## Results for crystals of space group R-3m: minimum direct gaps

This table contains minimum direct gaps of 6 crystals of space group R-3m. The values come from PBE+D2 calculations run in Quantum ESPRESSO. The crystal structures were relaxed with PBE+D3(BJ) beforehand. The column for mean atomic mass is computed from the formula alone.

```
crystal	minimum direct gap (eV)	mean atomic mass (u)
Sb2Te2Se	0.183	116
Sc2Te3	0.950	95
MgIn2Se4	0.415	81
CdCl2	3.619	61
GaCl	2.009	53
ZrNCl	2.152	47
```

The minimum direct gap ranges from 0.183 eV for Sb2Te2Se to 3.619 eV for CdCl2. Where the minimum direct gap is larger, the mean atomic mass is usually lower.

Compared with MgIn2Se4, Sc2Te3 has a larger minimum direct gap (0.950 eV against 0.415 eV) but a higher mean atomic mass (95 u against 81 u), contrary to the tendency. Mean minimum direct gap: 2.593 eV for the 3 crystals that contain chlorine, 0.516 eV for the remaining ones.